We calculated the density and lattice parameter a of 6 crystals of the CsCl type that contain chlorine. The method was PET-MAD-S 1.6. The calculations ran in UPET. The mean atomic mass was not calculated. It is taken from the formula.

```
crystal  mean atomic mass (u)  density (g/cm³)   a (Å)
TlCl                   119.91            7.037  3.8393
AgCl                    71.66            5.970  3.4161
InCl                    75.13            4.500  3.8133
CsCl                    84.18            3.942  4.1391
NaCl                    29.22            2.353  3.4548
KCl                     37.27            2.312  3.7690
```

CsCl has the largest lattice parameter a, with 4.1391 Å. AgCl has the smallest, with 3.4161 Å. The mean atomic mass and the lattice parameter a tend to rise together. There may be exceptions. An exception is TlCl. Its mean atomic mass of 119.91 u is higher than the 84.18 u of CsCl. Its lattice parameter a of 3.8393 Å is smaller than the 4.1391 Å of CsCl.